We calculated the minimum direct gaps for 9 crystals that contain aluminium with PBE+D3 in ABINIT 10.8.3, and the results are listed below. Before these calculations, the crystal structures had been relaxed with a different method, PBE. The mean atomic mass is worked out from the formula, not from the calculations.

```
crystal,minimum direct gap (eV),mean atomic mass (u)
GaAlP2 (R3m),1.74,39.7
Al4SbAs3 (P-43m),0.75,56.8
AlGa3O6 (Cm),2.58,33.2
AlP (zinc blende),3.07,29.0
ZnAl2O4 (spinel),3.83,26.2
AlN (wurtzite),4.07,20.5
AlGaIn2As2P2 (Pm),0.45,67.3
AlGaIn2N4 (Pm),0.84,47.8
Al2GaN3 (P3m1),2.82,27.6
```

The minimum direct gap runs from 0.45 eV for AlGaIn2As2P2 up to 4.07 eV for AlN. As a general tendency, the mean atomic mass is lower where the minimum direct gap is larger. The trend is not followed by AlP and Al2GaN3. The minimum direct gap of AlP is larger (3.07 eV, against 2.82 eV for Al2GaN3), while the mean atomic mass of AlP, at 29.0 u, is higher than the 27.6 u of Al2GaN3. The crystals that contain gallium, 5 in all, have a mean minimum direct gap of 1.69 eV, while the other crystals have a mean of 2.93 eV.